**The mean nearest-neighbour distance and density of crystals that contain zinc**

The table lists the mean nearest-neighbour distance and density of 11 crystals that contain zinc. The values were calculated with r2SCAN+D3(BJ) in the unnamed code. The mean atomic mass depends only on the formula. The calculations do not affect it.

```
crystal       structure  mean atomic mass (u)  mean nearest-neighbour distance (Å)  density (g/cm³)
Zn2SiGeSb4          I-4                  89.8                               2.5998             5.43
MgZnO2             C2/m                  30.4                               2.0990             5.38
Zn4Hg2Te3Se3       P3m1                 106.9                               2.5377             6.51
BaZnSO             Cmcm                  62.7                               2.2760             5.42
Zn6P3BrCl2         P31m                  53.0                               2.3324             3.93
Cu2ZnSnSe4        I-42m                  78.4                               2.4238             5.73
Zn2GaCuS4         I-42m                  49.0                               2.2915             4.34
ZnS              P6_222                  48.7                               2.3607             4.64
ZnAl3GaCdO8         R3m                  32.6                               1.9352             5.35
MgZnCd2TeSe3         P1                  84.9                               2.5363             5.11
TiZn2SnO6            R3                  39.3                               1.9548             6.07
```

Crystals with a higher mean atomic mass mostly have a larger mean nearest-neighbour distance as well. BaZnSO goes against this tendency when set beside ZnS. Its mean atomic mass is higher (62.7 u against 48.7 u). Its mean nearest-neighbour distance is smaller (2.2760 Å against 2.3607 Å). The smallest mean nearest-neighbour distance is found for ZnAl3GaCdO8, with 1.9352 Å. The largest is found for Zn2SiGeSb4, with 2.5998 Å.